Below are the change in volume per atom and distance to the site's neighbours of 6 point defects in crystals that contain silicon. Each value was computed with PBEsol in VASP 6.6.1.

\begin{tabular}{lrrrr}
\hline
crystal & crystal structure & defect & change in volume (\%) & mean distance to neighbours (Å) \\
\hline
TiSiO4 & P321 & Ga-doped, cell of 36 atoms & 4.184 & 1.8125 \\
Si3SnO8 & C2 & Ga-doped, cell of 24 atoms & 2.411 & 1.8150 \\
Mg2HfSiAs4 & I-4 & Al-doped, cell of 32 atoms & 0.650 & 2.4548 \\
Ni2PtIrSi4 & Pm & 6.25\% As & 0.836 & 2.5541 \\
Ti2SiGe & P2\_1/m & Ta-doped, cell of 32 atoms & 0.188 & 2.6389 \\
SiC & P6\_3mc & 16.7\% As & 18.030 & 2.8905 \\
\hline
\end{tabular}

No crystal in the table exceeds the distance to the site's neighbours of SiC with 16.7% As, which is 2.8905 Å, and none falls below that of Ga-doped TiSiO4, which is 1.8125 Å. Here the change in volume per atom and the distance to the site's neighbours do not vary together in any recognizable way.